### Crystals of three elements: longitudinal speed of sound, Debye temperature and estimated Vickers hardness

In this section I turn to 7 crystals of three elements. Their longitudinal speed of sound, Debye temperature and estimated Vickers hardness, as listed below, come from calculations with PET-MAD-S 1.6 that I carried out in UPET.

```
crystal   structure  longitudinal speed of sound (km/s)  elastic Debye temperature (K)  estimated Vickers hardness (GPa)
Si4SnC5         R3m                                9.64                          864.3                              22.4
Ga3InN4       P-43m                                6.83                          545.0                              13.9
In4AsN3       P-43m                                4.96                          318.7                               6.2
Ga2SbP        P-4m2                                4.71                          312.0                               5.6
In4As3P        Amm2                                4.13                          237.7                               3.8
Ga3InSb4       P3m1                                3.86                          234.3                               4.1
Ga2InSb3       Imm2                                3.78                          226.4                               3.9
```

I find no exception to the rule that the order by longitudinal speed of sound matches the order by Debye temperature here.